The following table contains effective electron mass and band gap for 8 crystals that contain sulfur. The values were calculated with SIESTA at the vdW-DF2 level. Prior to these calculations, all structures were relaxed using PBEsol. The mean atomic mass is not a result of the calculations but follows directly from the formula.

\begin{tabular}{lrrrr}
\hline
crystal & structure & electron mass (mₑ) & band gap (eV) & mean atomic mass (u) \\
\hline
La4Se3SO4 & Cm & 0.5 & 0.86 & 74.1 \\
Sb2TeS2 & I4\_1md & 0.6 & 1.08 & 87.0 \\
La4SeS3O4 & Cm & 0.5 & 1.27 & 66.2 \\
Mg3HgTe3S & Pmm2 & 0.2 & 1.29 & 86.0 \\
LaSO & Cmce & 0.7 & 1.65 & 62.3 \\
CaLa2S4 & I-42d & 0.6 & 2.07 & 63.7 \\
Rb4GeS4 & P-43m & 0.4 & 2.07 & 60.3 \\
CaCdS2O8 & Amm2 & 0.5 & 3.51 & 28.7 \\
\hline
\end{tabular}

Of all entries, the band gap is largest for CaCdS2O8 (3.51 eV) and smallest for La4Se3SO4 (0.86 eV). Crystals with a higher mean atomic mass tend to have a smaller band gap. This tendency is not followed by Sb2TeS2 and La4Se3SO4. Although Sb2TeS2 has the higher mean atomic mass (87.0 u against 74.1 u), its band gap is larger (1.08 eV against 0.86 eV).